### Crystals of the CdI2 type and their calculated degree of spin polarisation near the Fermi level and lattice parameter a

For 15 crystals of the CdI2 type, the degree of spin polarisation near the Fermi level and lattice parameter a were calculated with PBEsol using VASP, and the results are collected in the table below.

| crystal | degree of spin polarisation (%) | a (Å) |
|---|---|---|
| Ni2Pd | 76.2 | 2.60 |
| Ni2Pt | 74.4 | 2.63 |
| CoNi2 | 73.5 | 2.45 |
| Fe2Pd | 72.8 | 2.63 |
| Fe2Pt | 68.7 | 2.65 |
| CoAg2 | 68.3 | 2.74 |
| Co2Pd | 59.5 | 2.59 |
| FeNi2 | 51.3 | 2.46 |
| FeCo2 | 48.7 | 2.47 |
| Mg2Co | 48.0 | 2.91 |
| Ni2Rh | 39.9 | 2.57 |
| Co2Ru | 22.8 | 2.55 |
| FeMo2 | 17.9 | 4.35 |
| MnFe2 | 10.9 | 2.43 |
| CoRu2 | 1.5 | 2.62 |

No clear connection between the lattice parameter a and the degree of spin polarisation near the Fermi level can be discerned in these data. In lattice parameter a, Ni2Pd and CoRu2 are almost equal, at 2.60 Å and 2.62 Å. In degree of spin polarisation near the Fermi level, by contrast, they differ distinctly, at 76.2 % and 1.5 %.